For 12 lithium interstitials, the maximum shift of a host atom and maximum gap near the Fermi level were calculated with PBE in GPAW and are given in the table.

| crystal | crystal structure | defect | max. shift of a host atom (Å) | max. gap near the Fermi level (eV) |
|---|---|---|---|---|
| LiI | wurtzite | Li interstitial, −1.2% biaxial strain in the (0001) plane, cell of 37 atoms | 0.474 | 3.34 |
| ZnS | I-4m2 | Li interstitial, −1.5% biaxial strain in the (001) plane, cell of 33 atoms | 0.100 | 2.01 |
| Ga2TeS2 | I4_1md | Li interstitial, cell of 31 atoms | 0.096 | 1.87 |
| AlAs | zinc blende | Li interstitial, cell of 55 atoms | 0.058 | 1.45 |
| Al3As2P | C222 | Li interstitial, cell of 25 atoms | 0.066 | 1.22 |
| ZnSe | wurtzite | Li interstitial, cell of 37 atoms | 0.131 | 1.20 |
| AlSb | zinc blende | Li interstitial, cell of 33 atoms | 0.073 | 1.20 |
| CdS | wurtzite | Li interstitial, cell of 37 atoms | 0.126 | 1.08 |
| Si5Ge | P3m1 | Li interstitial, cell of 25 atoms | 0.090 | 0.59 |
| AlGa2As3 | P3m1 | Li interstitial, cell of 37 atoms | 0.120 | 0.51 |
| Si4Ge5Sn | Cm | Li interstitial, cell of 31 atoms | 0.096 | 0.31 |
| Si3Ge | P3m1 | Li interstitial, cell of 37 atoms | 0.075 | 0.30 |

Of all entries, the Li interstitial in LiI has the largest maximum shift of a host atom (0.474 Å) and the Li interstitial in AlAs the smallest maximum shift of a host atom (0.058 Å). Within this table, the maximum shift of a host atom cannot be read from the maximum gap near the Fermi level.